# Gallium-doped crystals that contain tin compared by distance to the site's neighbours, change in volume per atom and density of states near the Fermi level

The table lists distance to the site's neighbours, change in volume per atom and density of states near the Fermi level for 11 gallium-doped crystals that contain tin, calculated with PBE in VASP 6.6.1.

```
crystal    crystal structure                      defect  mean distance to neighbours (Å)  change in volume (%)  DOS within 0.4 eV of the Fermi level (states/eV per atom)
AuPdSn2                P-3m1  Ga-doped, cell of 36 atoms                           2.8493                  1.10                                                      0.408
Si3GeSnC3               P3m1  Ga-doped, cell of 32 atoms                           1.9410                  0.21                                                      0.131
Si2Ge3Sn                P3m1  Ga-doped, cell of 24 atoms                           2.4764                  0.12                                                      0.118
Si2GeSnC2               P3m1  Ga-doped, cell of 24 atoms                           2.3141                 −0.26                                                      0.128
NbSnS2              P6_3/mmc  Ga-doped, cell of 32 atoms                           2.8047                 −0.51                                                      0.360
Mg6HgSn               P4/mmm  Ga-doped, cell of 32 atoms                           3.1116                 −0.99                                                      0.399
Ni2CuSn                 Amm2  Ga-doped, cell of 32 atoms                           2.6161                 −1.46                                                      0.598
Ti6Sn2B                P-62m  Ga-doped, cell of 27 atoms                           2.7909                 −1.54                                                      0.869
AgSnSe2                 R-3m  Ga-doped, cell of 28 atoms                           2.7370                 −1.74                                                      0.273
CdSnBiP                  R3m  Ga-doped, cell of 28 atoms                           2.3237                 −1.74                                                      0.155
SiGe3Sn2                P3m1  Ga-doped, cell of 24 atoms                           2.5284                 −2.15                                                      0.134
```

Ga-doped Mg6HgSn tops the table in distance to the site's neighbours with 3.1116 Å, while Ga-doped Si3GeSnC3 comes last with 1.9410 Å. The density of states near the Fermi level and the distance to the site's neighbours tend to rise together: a higher density of states near the Fermi level usually comes with a larger distance to the site's neighbours.

The tendency does not hold for Ga-doped Ni2CuSn and Ga-doped NbSnS2. The density of states near the Fermi level of Ga-doped Ni2CuSn is higher, at 0.598 states/eV per atom against 0.360 states/eV per atom, but its distance to the site's neighbours is smaller: 2.6161 Å against 2.8047 Å. For the 4 crystals that contain germanium, the mean distance to the site's neighbours is 2.3150 Å. For all other crystals it is 2.7476 Å.